We computed density, volume per atom and formation energy with PBEsol in VASP for 11 crystals of space group P4/mmm, and the table gives the results.

```
crystal	density (g/cm³)	volume per atom (Å³)	formation energy (eV/atom)
NbAg2Rh	10.647	16.047	0.1672
TlBi	11.455	29.960	-0.0111
InAg6Sn	10.183	17.953	-0.0392
LaGeB12	4.023	10.061	-0.0973
GaInS2	5.228	19.744	-0.4308
CoNi3Si8	4.965	12.812	-0.5090
ZrHf3C4	11.350	12.340	-1.0066
Rb2GeSnBr6	3.948	35.401	-1.2262
La2ScAlS6	4.276	21.051	-1.6317
Ca2ScSbO6	4.471	12.733	-2.6271
Ca2ZrTaO6	5.633	13.215	-3.0430
```

The formation energy and the volume per atom appear to vary independently across this table. Looking at the volume per atom, Rb2GeSnBr6 sits at the top with 35.401 Å³, while LaGeB12 is at the bottom with 10.061 Å³.